Below are minimum direct gap, ionisation energy and electron affinity for 18 films with (010) faces. All numbers come from our own PBE calculations in SIESTA 5.4.2. We take structures that were relaxed beforehand with PBEsol, not with the method of these calculations.

| crystal | crystal structure | film | minimum direct gap (eV) | ionisation energy (eV) | electron affinity (eV) |
|---|---|---|---|---|---|
| AlGa4SbAs4(010) | Cm | 6.1 Å | 0.400 | 4.86 | 4.698 |
| AlIn2Cu3O6(010) | C2/m | 14.2 Å | 0.428 | 4.07 | 3.658 |
| SiGe(010) | Imm2 | 19.4 Å, H-capped | 0.537 | 4.29 | 3.882 |
| GaInN2(010) | Pmc2_1 | 17.5 Å | 0.580 | 4.92 | 4.342 |
| AlGaIn2As4(010) | Cm | 6.2 Å | 0.618 | 4.93 | 4.556 |
| PtI2(010) | P2_1/c | 8.5 Å | 0.723 | 5.47 | 4.879 |
| Si2P2S(010) | Cmc2_1 | 6.3 Å | 0.874 | 4.92 | 4.043 |
| SnSiO4(010) | Cmmm | 9.7 Å | 1.342 | 6.92 | 5.617 |
| Al4GaAs5(010) | Imm2 | 10.1 Å | 1.421 | 5.11 | 4.317 |
| Ga2InP3(010) | Imm2 | 17.7 Å | 1.604 | 5.11 | 4.250 |
| Ga2Se3(010) | Cc | 5.8 Å | 1.690 | 5.42 | 3.978 |
| Zn5TeSe3S(010) | Imm2 | 6.0 Å | 1.844 | 5.11 | 3.327 |
| TaNbO5(010) | P2_1/m | 9.6 Å | 2.035 | 5.99 | 4.040 |
| Ga2S3(010) | Cc | 6.4 Å | 2.081 | 5.84 | 3.768 |
| Zn2CdHgS4(010) | Cm | 5.9 Å | 2.353 | 5.84 | 3.485 |
| LaTaO4(010) | Cmc2_1 | 7.3 Å | 3.200 | 6.25 | 3.045 |
| Zn2SeS(010) | Cm | 3.9 Å | 3.234 | 5.84 | 2.603 |
| YNbO4(010) | C2/c | 5.5 Å | 3.991 | 6.81 | 2.821 |

SnSiO4(010) has the highest ionisation energy in the table, at 6.92 eV, and AlIn2Cu3O6(010) the lowest, at 4.07 eV. We see a general tendency for a higher ionisation energy to go with a larger minimum direct gap. Compare SnSiO4(010) with Ga2S3(010): the ionisation energy of SnSiO4(010) is higher (6.92 eV against 5.84 eV), and still its minimum direct gap is smaller, at 1.342 eV against 2.081 eV. The ionisation energy hardly separates SnSiO4(010) (6.92 eV) from YNbO4(010) (6.81 eV). The minimum direct gap does, with 1.342 eV against 3.991 eV.